The following table collects the density of states near the Fermi level, degree of spin polarisation near the Fermi level, mean nearest-neighbour distance and formation energy for 14 crystals of space group P4/mmm. Every entry comes from a calculation with PBEsol in the unnamed plane-wave code.

```json
[
  {"crystal": "Sr2TiFeO6", "DOS within 0.2 eV of the Fermi level (states/eV per atom)": 0.181, "degree of spin polarisation (%)": 53, "mean nearest-neighbour distance (Å)": 2.052, "formation energy (eV/atom)": -2.6734},
  {"crystal": "Ba2VCrO6", "DOS within 0.2 eV of the Fermi level (states/eV per atom)": 0.439, "degree of spin polarisation (%)": 37, "mean nearest-neighbour distance (Å)": 2.090, "formation energy (eV/atom)": -2.6204},
  {"crystal": "Ca2TiFeO6", "DOS within 0.2 eV of the Fermi level (states/eV per atom)": 0.186, "degree of spin polarisation (%)": 60, "mean nearest-neighbour distance (Å)": 2.017, "formation energy (eV/atom)": -2.6193},
  {"crystal": "Ba2CrNiO6", "DOS within 0.2 eV of the Fermi level (states/eV per atom)": 0.671, "degree of spin polarisation (%)": 59, "mean nearest-neighbour distance (Å)": 2.019, "formation energy (eV/atom)": -2.0168},
  {"crystal": "ZrVN2", "DOS within 0.2 eV of the Fermi level (states/eV per atom)": 0.734, "degree of spin polarisation (%)": 34, "mean nearest-neighbour distance (Å)": 2.180, "formation energy (eV/atom)": -1.3986},
  {"crystal": "ZrVGe2", "DOS within 0.2 eV of the Fermi level (states/eV per atom)": 0.812, "degree of spin polarisation (%)": 28, "mean nearest-neighbour distance (Å)": 2.598, "formation energy (eV/atom)": -0.2583},
  {"crystal": "Fe2Mo2N", "DOS within 0.2 eV of the Fermi level (states/eV per atom)": 0.941, "degree of spin polarisation (%)": 28, "mean nearest-neighbour distance (Å)": 2.057, "formation energy (eV/atom)": -0.0975},
  {"crystal": "NbCo6Mo", "DOS within 0.2 eV of the Fermi level (states/eV per atom)": 1.025, "degree of spin polarisation (%)": 15, "mean nearest-neighbour distance (Å)": 2.507, "formation energy (eV/atom)": -0.0800},
  {"crystal": "Mn6AlAgC2", "DOS within 0.2 eV of the Fermi level (states/eV per atom)": 0.665, "degree of spin polarisation (%)": 13, "mean nearest-neighbour distance (Å)": 2.058, "formation energy (eV/atom)": -0.0668},
  {"crystal": "Fe4CoNi2Pt", "DOS within 0.2 eV of the Fermi level (states/eV per atom)": 0.919, "degree of spin polarisation (%)": 25, "mean nearest-neighbour distance (Å)": 2.483, "formation energy (eV/atom)": -0.0651},
  {"crystal": "Mn4Co3Pd", "DOS within 0.2 eV of the Fermi level (states/eV per atom)": 0.782, "degree of spin polarisation (%)": 70, "mean nearest-neighbour distance (Å)": 2.474, "formation energy (eV/atom)": 0.0286},
  {"crystal": "Fe5Cu4Pt", "DOS within 0.2 eV of the Fermi level (states/eV per atom)": 0.788, "degree of spin polarisation (%)": 58, "mean nearest-neighbour distance (Å)": 2.533, "formation energy (eV/atom)": 0.1145},
  {"crystal": "Fe2NiRu", "DOS within 0.2 eV of the Fermi level (states/eV per atom)": 1.209, "degree of spin polarisation (%)": 11, "mean nearest-neighbour distance (Å)": 2.445, "formation energy (eV/atom)": 0.1564},
  {"crystal": "CoRu", "DOS within 0.2 eV of the Fermi level (states/eV per atom)": 1.392, "degree of spin polarisation (%)": 15, "mean nearest-neighbour distance (Å)": 2.547, "formation energy (eV/atom)": 0.1592}
]
```

If we sort by density of states near the Fermi level, CoRu comes out on top with 1.392 states/eV per atom and Sr2TiFeO6 ends up last with 0.181 states/eV per atom. Now compare density of states near the Fermi level with formation energy. On the whole, the crystals with a higher density of states near the Fermi level are also the ones whose formation energy is higher.

An exception appears with Fe2Mo2N and Mn4Co3Pd. Although Fe2Mo2N has the higher density of states near the Fermi level (0.941 states/eV per atom against 0.782 states/eV per atom), its formation energy of -0.0975 eV/atom is lower than the 0.0286 eV/atom of Mn4Co3Pd. Likewise, compare NbCo6Mo with Fe5Cu4Pt. Although NbCo6Mo has the higher density of states near the Fermi level of the two (1.025 states/eV per atom against 0.788 states/eV per atom), its formation energy is lower (-0.0800 eV/atom against 0.1145 eV/atom). Ba2CrNiO6 and Mn6AlAgC2 are close in density of states near the Fermi level (0.671 states/eV per atom and 0.665 states/eV per atom) and still differ clearly in formation energy (-2.0168 eV/atom and -0.0668 eV/atom). Among the crystals, 4 contain oxygen. Their density of states near the Fermi level averages 0.369 states/eV per atom, and that of the other crystals averages 0.927 states/eV per atom.

Calculations like these do not show whether all of these crystals can be made, and some of them exist only on paper.